### Band gap and volume per atom across crystals that contain tellurium

We calculate the band gap and volume per atom of 9 crystals that contain tellurium with SCAN+rVV10, using VASP, and collect the results in the table below.

| crystal | structure | band gap (eV) | volume per atom (Å³) |
|---|---|---|---|
| MgAlSbTe | R3m | 1.8 | 31.18 |
| ZnAlSbTe | R3m | 1.4 | 28.57 |
| Ga2Te5 | I4/m | 1.1 | 31.29 |
| Te2C | Pbcn | 0.8 | 33.86 |
| Cd2TeS | P-4m2 | 0.8 | 29.49 |
| GaInTe3 | Cmc2_1 | 0.6 | 32.09 |
| KIn3Sb2Te2 | P-4m2 | 0.2 | 38.87 |
| SiTe2 | CdI2 type | 0.0 | 28.04 |
| In3AuSb2Te2 | P-4m2 | 0.0 | 33.25 |

With 38.87 Å³, KIn3Sb2Te2 tops the table in volume per atom, and SiTe2 comes last with 28.04 Å³. Across the table, the volume per atom does not follow the band gap in any clear way. The 3 crystals that contain indium have a mean volume per atom of 34.74 Å³, and the others one of 30.41 Å³.